Here we give calculated lattice parameter a and formation energy for 16 crystals of space group P4mm that contain nitrogen. All values come from LDA runs in VASP.

| crystal | a (Å) | formation energy (eV/atom) |
|---|---|---|
| YScAl2N4 | 3.174 | -1.6966 |
| Hf2TaNbCN3 | 3.141 | -1.5512 |
| YScGa2N4 | 3.238 | -1.1948 |
| TaNbV2CN3 | 2.982 | -1.1590 |
| YScIn2N4 | 3.294 | -1.0831 |
| HfVW2N2 | 3.062 | -0.9606 |
| HfCrW2N2 | 3.027 | -0.8982 |
| HfW2MoN2 | 3.072 | -0.8966 |
| TaNbCr2CN3 | 2.987 | -0.8077 |
| ZrHfW2N2 | 3.111 | -0.7859 |
| TaNbW2CN3 | 3.007 | -0.7300 |
| HfTiRu2N2 | 2.990 | -0.1787 |
| TiRu2MoN2 | 2.950 | -0.0819 |
| TiCrRu2N2 | 2.968 | -0.0571 |
| HfRu2MoN2 | 2.970 | -0.0548 |
| ZrRu2MoN2 | 2.964 | -0.0313 |

The largest lattice parameter a in the table belongs to YScIn2N4 (3.294 Å), the smallest to TiRu2MoN2 (2.950 Å). As the formation energy rises, the lattice parameter a mostly drops, though not in every case.

Despite a formation energy of -0.7859 eV/atom, higher than the -1.1590 eV/atom of TaNbV2CN3, ZrHfW2N2 has a lattice parameter a of 3.111 Å, which is larger than the 2.982 Å of TaNbV2CN3. Mean lattice parameter a: 3.235 Å for the 3 crystals that contain yttrium, 3.018 Å for the others.